The table below lists the density, volume per atom and formation energy of 8 crystals of space group P-6m2, all calculated with LDA in VASP 6.6.1.

| crystal | density (g/cm³) | volume per atom (Å³) | formation energy (eV/atom) |
|---|---|---|---|
| PdIrRu2Si2 | 11.7 | 13.164 | −0.31 |
| TiVGe2 | 7.0 | 14.469 | −0.37 |
| Ti4AlGeC2 | 5.0 | 13.026 | −0.85 |
| Ta4AlGeC2 | 12.7 | 13.847 | −0.55 |
| MgIn2GeO6 | 6.1 | 11.513 | −2.06 |
| ZnCdPF | 5.3 | 17.701 | −0.92 |
| CrMoN2 | 8.3 | 8.816 | −0.65 |
| ZrNi6Si4 | 7.2 | 11.704 | −0.77 |

There is a general tendency in the table for a higher density to go along with a higher formation energy. One exception is MgIn2GeO6. Its density of 6.1 g/cm³ is higher than the 5.0 g/cm³ of Ti4AlGeC2, but its formation energy, at −2.06 eV/atom, is lower than that of Ti4AlGeC2, at −0.85 eV/atom. No crystal here exceeds Ta4AlGeC2 in density, which reaches 12.7 g/cm³, and none falls below Ti4AlGeC2, at 5.0 g/cm³.